**Crystals that contain phosphorus: maximum zone-centre phonon frequency without LO shift, mean nearest-neighbour distance and elastic constant C11**

For 11 crystals that contain phosphorus we ran PET-MAD-S 1.6 calculations in UPET. The table shows the resulting maximum zone-centre phonon frequency without LO shift, mean nearest-neighbour distance and elastic constant C11.

```
crystal           max. phonon at Γ, no LO shift (cm⁻¹)  mean nearest-neighbour distance (Å)  C11 (GPa)
Mg2PbP2 (P-4m2)                                  264.2                                2.706         93
YSc2P3 (P4/mmm)                                  349.1                                2.683        176
Ga2InBi2P (P3m1)                                 324.7                                2.602         69
NbP (rock salt)                                  278.8                                2.538        339
MgZn2AsP (P3m1)                                  262.6                                2.521        136
TaNb6P7 (R-3m)                                   426.5                                2.489        226
In2CuPS2 (I-4m2)                                 336.8                                2.422        118
Ga4InAsP4 (R3m)                                  382.8                                2.387        135
Al3AsP2 (P3m1)                                   440.3                                2.385        144
Be2HgP2 (P-3m1)                                  467.5                                2.343        137
B2PN (P3m1)                                     1001.2                                1.696        397
```

- Crystals with a higher maximum zone-centre phonon frequency without LO shift tend to have a smaller mean nearest-neighbour distance, though not in every case.
- Compare YSc2P3 with MgZn2AsP: YSc2P3 has a higher maximum zone-centre phonon frequency without LO shift (349.1 cm⁻¹ versus 262.6 cm⁻¹), and still its mean nearest-neighbour distance of 2.683 Å is larger than the 2.521 Å of MgZn2AsP.
- Among these crystals, B2PN has the highest maximum zone-centre phonon frequency without LO shift (1001.2 cm⁻¹) and MgZn2AsP the lowest (262.6 cm⁻¹).